### A look at formation energy, density and mean nearest-neighbour distance across crystals of space group Pnma that contain sulfur

So what's in the table: 12 crystals of space group Pnma that contain sulfur, with formation energy, density and mean nearest-neighbour distance for each, worked out using PBE in Quantum ESPRESSO 7.5.

| crystal | formation energy (eV/atom) | density (g/cm³) | mean nearest-neighbour distance (Å) |
|---|---|---|---|
| VSO5 | -1.725 | 2.9 | 1.5597 |
| TiSO5 | -2.042 | 2.7 | 1.5719 |
| HfSO5 | -2.241 | 4.3 | 1.6086 |
| ZrSO5 | -2.233 | 2.9 | 1.6121 |
| CuAsS | -0.174 | 4.7 | 2.2997 |
| TaTlS3 | -0.809 | 6.5 | 2.5188 |
| AgBiS | -0.064 | 6.6 | 2.5529 |
| HfPbS3 | -1.166 | 6.4 | 2.5808 |
| ZrPbS3 | -1.160 | 5.2 | 2.5934 |
| Sc2PbS4 | -1.538 | 4.6 | 2.6426 |
| SnS | -0.456 | 4.9 | 2.6564 |
| BaZrS3 | -1.857 | 4.3 | 2.6766 |

The highest formation energy in the table belongs to AgBiS, at -0.064 eV/atom, and the lowest to HfSO5, at -2.241 eV/atom. In most cases, a crystal with a higher formation energy also has a higher density. It doesn't hold for CuAsS compared with HfPbS3. Its formation energy is higher (-0.174 eV/atom against -1.166 eV/atom), yet its density, at 4.7 g/cm³, is lower than that of HfPbS3, at 6.4 g/cm³. Of the crystals listed, 4 contain oxygen. Their formation energy averages -2.060 eV/atom, against -0.903 eV/atom for the remaining ones. Formation energy decreases step by step as one element moves down its group: TiSO5 -2.042 eV/atom, ZrSO5 -2.233 eV/atom, HfSO5 -2.241 eV/atom.